Screening crystals that contain germanium by mean nearest-neighbour distance and effective hole mass

The mean nearest-neighbour distance and effective hole mass shown below for 9 crystals that contain germanium were calculated with LDA, with every run done in CP2K 2026.2.

```
crystal	structure	mean nearest-neighbour distance (Å)	hole mass (mₑ)
SiGe	P3m1	2.358	0.2
ZrGe3O8	C2/m	1.891	1.5
Zn2SiGeP4	Pc	2.264	0.3
SiGe5	Imm2	2.389	0.1
GeSnC14	P-4m2	1.647	0.4
GeSn2N4	I-42d	1.884	1.5
Si2GeSn3N8	Cm	1.902	0.7
Si11Ge	P-4m2	2.337	0.2
GeSnO2	P4mm	2.097	1.3
```

There is a general trend for the mean nearest-neighbour distance to fall as the effective hole mass rises, although it does not hold for every crystal. ZrGe3O8 goes against the trend when set beside GeSnC14. Its effective hole mass is larger, 1.5 mₑ against 0.4 mₑ, while its mean nearest-neighbour distance is larger, 1.891 Å against 1.647 Å. If we split the table into crystals that contain silicon and those that do not, the 5 in the first group have a mean effective hole mass of 0.3 mₑ and the rest a mean of 1.2 mₑ.